## Calculated maximum zone-centre phonon frequency without LO shift, bulk modulus, Young's modulus and volume per atom of crystals of space group Amm2

Calculations with MACE-MPA-0 in MACE 0.3.16 supplied the maximum zone-centre phonon frequency without LO shift, bulk modulus, Young's modulus and volume per atom of the 18 crystals of space group Amm2 shown in the table. Calculations of this kind do not establish whether all of these crystals can be synthesized, and some of them exist only as theoretical structures.

```
crystal	max. phonon at Γ, no LO shift (cm⁻¹)	bulk modulus (GPa)	Young's modulus (GPa)	volume per atom (Å³)
TaW2N3	520	464	448.5	10.176
TaMo2CN2	594	402	424.4	10.337
WMo5C6	611	385	429.9	10.281
Fe3Pd2Re3	197	199	200.9	13.776
Ta3CoPd2Ge3	277	190	193.8	15.305
PdPt3Si4	366	181	185.4	14.358
TiAl4Mo	345	141	157.0	15.388
Ba2TiRuO6	576	134	163.6	13.407
Sr2ScNbO6	764	123	152.2	13.952
YTi2CoH6	1492	111	119.5	8.600
ScTaPb2O6	710	104	133.8	14.295
CaHfSi2	348	95	153.0	19.343
MgMn5Ir2	329	90	132.0	13.496
K2TaVO6	795	88	122.5	12.912
Ag3Au3Sn2	125	76	34.6	19.590
Ag2AuSn	126	70	39.8	19.553
Li4Fe4As3P	343	69	93.9	14.157
Cu4Hg2GeSnSe8	226	51	48.4	24.820
```

Of all entries, the highest maximum zone-centre phonon frequency without LO shift belongs to YTi2CoH6 (1492 cm⁻¹) and the lowest maximum zone-centre phonon frequency without LO shift to Ag3Au3Sn2 (125 cm⁻¹). Where the volume per atom is larger, the maximum zone-centre phonon frequency without LO shift is usually lower. Take CaHfSi2 and Fe3Pd2Re3. The volume per atom of CaHfSi2 is larger, 19.343 Å³ against 13.776 Å³, but its maximum zone-centre phonon frequency without LO shift, 348 cm⁻¹, is higher than that of Fe3Pd2Re3, 197 cm⁻¹. Likewise, Sr2ScNbO6 and TaW2N3 do not follow the pattern. With 13.952 Å³, Sr2ScNbO6 has the larger volume per atom of the two, compared with 10.176 Å³ for TaW2N3, yet the maximum zone-centre phonon frequency without LO shift of Sr2ScNbO6 (764 cm⁻¹) is higher than that of TaW2N3 (520 cm⁻¹). Although their volume per atom is almost equal (13.776 Å³ for Fe3Pd2Re3, 13.952 Å³ for Sr2ScNbO6), the two crystals differ markedly in maximum zone-centre phonon frequency without LO shift, with 197 cm⁻¹ and 764 cm⁻¹.